**Elastic constant C44, elastic constant C12, lattice parameter a and elastic constant C11 for a set of crystals of the CsCl type that contain silver**

Calculations with UPET 0.3.1 at the PET-OMat-S level furnish the elastic constant C44, elastic constant C12, lattice parameter a and elastic constant C11 of the 9 crystals of the CsCl type that contain silver collected in the following table.

```
crystal  C44 (GPa)  C12 (GPa)   a (Å)  C11 (GPa)
AgPb          12.9         46  3.6595       48.6
LaAg          18.7         35  3.8346       74.2
LiAg          27.5         38  3.1813       43.3
YAg           30.7         48  3.6444       96.3
ScAg          40.8         71  3.4372       89.7
CdAg          42.2         69  3.3925       75.0
MgAg          47.3         54  3.3339       79.4
ZnAg          53.5         83  3.1843       89.8
CuAg          63.2        113  3.0940      109.7
```

No crystal in the table exceeds LaAg in lattice parameter a (3.8346 Å), and none falls below CuAg (3.0940 Å). The elastic constant C44 and the lattice parameter a broadly move in opposite directions: where the one is higher, the other is usually smaller.

Compare CdAg with LiAg: the elastic constant C44 is higher for CdAg (42.2 GPa, against 27.5 GPa), whereas the lattice parameter a is larger (3.3925 Å, against 3.1813 Å). A steady rise in lattice parameter a is seen in the series ScAg 3.4372 Å, YAg 3.6444 Å, LaAg 3.8346 Å, where only one element changes, moving down its group.